# Longitudinal speed of sound and elastic constant C44 of crystals of four elements

In this example we look at 9 crystals of four elements. For each of them the table gives the longitudinal speed of sound and elastic constant C44, all calculated with PET-OMAD-S using UPET 0.3.1.

```
crystal	longitudinal speed of sound (km/s)	C44 (GPa)
HgSnTeSe (P4/mmm)	3.129	14.69
Cd8TeSe3S4 (P3m1)	3.698	12.95
Ba2WMoO8 (I-4)	4.025	26.56
SrCuAgGe2 (I-4m2)	4.208	42.64
Ga3In2As2P3 (R3m)	4.766	28.92
Al3NiRhRu (P4mm)	6.500	109.28
TaNbCN (R-3m)	6.562	194.10
Zr2HfNbN4 (P-6m2)	6.835	132.61
Y6ScAlN8 (R-3m)	7.502	117.79
```

Reading down the column, we find that the longitudinal speed of sound is highest for Y6ScAlN8, at 7.502 km/s, and lowest for HgSnTeSe, at 3.129 km/s. There is a clear trend between the elastic constant C44 and the longitudinal speed of sound. On the whole, the crystals with a higher elastic constant C44 also show a higher longitudinal speed of sound. Not every pair follows the trend, however. TaNbCN has a higher elastic constant C44 than Y6ScAlN8, with 194.10 GPa compared with 117.79 GPa, but its longitudinal speed of sound of 6.562 km/s is lower than the 7.502 km/s of Y6ScAlN8. The mean longitudinal speed of sound is 6.966 km/s for the 3 crystals that contain nitrogen and 4.388 km/s for the crystals that remain.